We calculated the ionisation energy, band gap and electron affinity of 6 films that contain aluminium with PBE, using Quantum ESPRESSO. The table shows the results. The calculations used crystal structures that had been relaxed beforehand with LDA.

```
crystal        crystal structure                    film  ionisation energy (eV)  band gap (eV)  electron affinity (eV)
AlP(110)             zinc blende                   7.7 Å                    5.76           1.37                    4.39
InAlN2(11-20)               P3m1                   9.8 Å                    5.20           1.08                    4.12
ScAlN2(11-20)              P-6m2                   3.5 Å                    3.64           1.21                    2.43
YAlO3(11-20)                P3m1                   9.9 Å                    4.64           2.85                    1.79
Al2O3(0001)                 R-3c                   8.6 Å                    6.35           4.70                    1.65
LuAl3O6(0001)                  –  9 Å, Lu at the surface                    1.86           0.58                    1.28
```

Al2O3(0001) has the largest band gap in the table, 4.70 eV, and LuAl3O6(0001) has the smallest, 0.58 eV. Crystals with a higher ionisation energy mostly have a larger band gap as well.

AlP(110) and YAlO3(11-20) break the pattern. The ionisation energy is 5.76 eV for AlP(110) and 4.64 eV for YAlO3(11-20), yet the band gap of AlP(110), 1.37 eV, is smaller than the 2.85 eV of YAlO3(11-20). For the 3 crystals that contain oxygen, the mean band gap comes to 2.71 eV. The remaining crystals have a mean of 1.22 eV.